### Calculated mean nearest-neighbour distance, Debye temperature and elastic constant C13 for crystals of space group P6_3/mmc that contain sodium

Calculations with PET-OMAD-S in UPET 0.3.1 gave mean nearest-neighbour distance, Debye temperature and elastic constant C13 for 6 crystals of space group P6_3/mmc that contain sodium, as tabulated below.

| crystal | mean nearest-neighbour distance (Å) | elastic Debye temperature (K) | C13 (GPa) |
|---|---|---|---|
| Na3P | 2.871 | 331 | 6 |
| Na3As | 2.943 | 272 | 6 |
| Na3Sb | 3.106 | 232 | 5 |
| KNa2 | 3.863 | 119 | 5 |
| CsNa2 | 4.039 | 97 | 1 |
| BaNa2 | 3.765 | 79 | 5 |

Mean nearest-neighbour distance and elastic constant C13 tend to move in opposite directions: where mean nearest-neighbour distance is larger, elastic constant C13 is usually lower. In the series Na3P 2.871 Å, Na3As 2.943 Å, Na3Sb 3.106 Å, only one element changes, and mean nearest-neighbour distance increases at every step. Values of mean nearest-neighbour distance range from 2.871 Å for Na3P to 4.039 Å for CsNa2.